The electron affinity and band gap given here for 11 films with (010) faces are calculated values (PBEsol, GPAW). The calculations used crystal structures that had been relaxed with PBE.

| crystal | crystal structure | film | electron affinity (eV) | band gap (eV) |
|---|---|---|---|---|
| AlGa2As2P(010) | Imm2 | 6.0 Å | 4.9 | 0.29 |
| ZnHg2Se2S(010) | Cm | 8.5 Å | 4.7 | 0.96 |
| AlIn2As3(010) | Cc | 6.4 Å | 4.6 | 0.45 |
| Al2AsP(010) | Cm | 11.9 Å | 4.5 | 1.06 |
| BeCd2Se2S(010) | Imm2 | 12.3 Å | 4.2 | 1.35 |
| HfTiO4(010) | P2_1/m | 3.6 Å | 4.1 | 3.79 |
| GeSn(010) | Imm2 | 6.6 Å, H-capped | 3.6 | 0.84 |
| GaAlN2(010) | Pmc2_1 | 5.5 Å | 3.6 | 2.18 |
| Zn3Be3Se2S4(010) | Cm | 11.2 Å | 3.3 | 2.88 |
| TeO2(010) | P2_12_12_1 | 10.2 Å | 2.6 | 2.75 |
| ZrO2(010) | – | 8 Å, Zr at the surface | 1.6 | 2.23 |

The largest band gap in the table is found for HfTiO4(010), with 3.79 eV. The smallest band gap is that of AlGa2As2P(010), with 0.29 eV. With some exceptions, the crystals with a larger electron affinity are those with a smaller band gap. One deviation concerns HfTiO4(010) and ZrO2(010): with 4.1 eV against 1.6 eV, HfTiO4(010) has the larger electron affinity, yet its band gap, 3.79 eV, is larger than the 2.23 eV of ZrO2(010). A further exception is BeCd2Se2S(010): its electron affinity of 4.2 eV is larger than that of GeSn(010) (3.6 eV), yet its band gap of 1.35 eV is larger than that of GeSn(010) (0.84 eV). The mean band gap is 2.92 eV over the 3 entries that contain oxygen and 1.25 eV over all other entries.